**Electron affinity, ionisation energy and minimum direct gap in a set of films that contain aluminium**

The following table gives the electron affinity, ionisation energy and minimum direct gap for 12 films that contain aluminium. The values are results of rSCAN calculations run in VASP 6.6.1. Prior to these calculations, the structures had been relaxed with PBEsol.

| crystal | crystal structure | film | electron affinity (eV) | ionisation energy (eV) | minimum direct gap (eV) |
|---|---|---|---|---|---|
| Al5B2N7(110) | – | 11 Å, B at the surface | 5.06 | 6.79 | 1.93 |
| Al2AsP(11-20) | R3m | 7.9 Å | 4.36 | 5.89 | 1.86 |
| Al3SbAs2(100) | Imm2 | 8.3 Å | 4.23 | 5.50 | 1.54 |
| Al4GaAs5(100) | Imm2 | 8.0 Å | 4.19 | 5.62 | 1.43 |
| AlInP2(11-20) | R3m | 8.0 Å | 4.12 | 5.84 | 2.02 |
| AlGaSbAs(11-20) | R3m | 8.4 Å | 4.12 | 5.18 | 1.28 |
| AlAgSe2(110) | I-42d | 10.4 Å | 4.02 | 6.08 | 2.12 |
| AlIn2SbAs2(010) | Imm2 | 8.6 Å | 4.02 | 4.95 | 1.04 |
| Al2PN(11-20) | R3m | 10.3 Å | 4.00 | 5.14 | 1.17 |
| ScAlN2(11-20) | R-3m | 9.1 Å | 2.68 | 3.96 | 1.65 |
| LiAlO2(11-20) | R-3m | 5.6 Å | 2.19 | 6.29 | 4.10 |
| Al2O3(0001) | R-3c | 8.7 Å | 1.43 | 7.02 | 5.61 |

The minimum direct gap ranges from 1.04 eV for AlIn2SbAs2(010) to 5.61 eV for Al2O3(0001). The data suggest that ionisation energy and minimum direct gap are linked, in the sense that a larger minimum direct gap is mostly found together with a higher ionisation energy.

A counterexample is provided by AlGaSbAs(11-20) and ScAlN2(11-20). The former has the higher ionisation energy, 5.18 eV as opposed to 3.96 eV, but the smaller minimum direct gap, 1.28 eV as opposed to 1.65 eV. Taken as a group, the 5 crystals that contain arsenic have a mean minimum direct gap of 1.43 eV, against 2.66 eV for the rest of the table.